### Crystals that contain oxygen: calculated band gap and volume per atom

We have now completed AM05 calculations in VASP 6.6.1 for 7 crystals that contain oxygen, and the table below gives the resulting band gap and volume per atom for each of them.

| crystal | structure | band gap (eV) | volume per atom (Å³) |
|---|---|---|---|
| WSiO4 | Pnc2 | 0.00 | 9.260 |
| SnO2 | Pbcn | 1.25 | 11.990 |
| Sr2TaGaO6 | Fm-3m | 3.95 | 12.304 |
| SrSc2TiO6 | R32 | 2.29 | 12.568 |
| Ag2PdO2 | Immm | 0.00 | 13.374 |
| BaZrO3 | cubic perovskite | 3.12 | 14.777 |
| LaCuPO | P4/nmm | 0.00 | 16.468 |

No consistent trend links the volume per atom to the band gap across these crystals. Among these crystals, LaCuPO has the largest volume per atom, at 16.468 Å³, while WSiO4 has the smallest, at 9.260 Å³.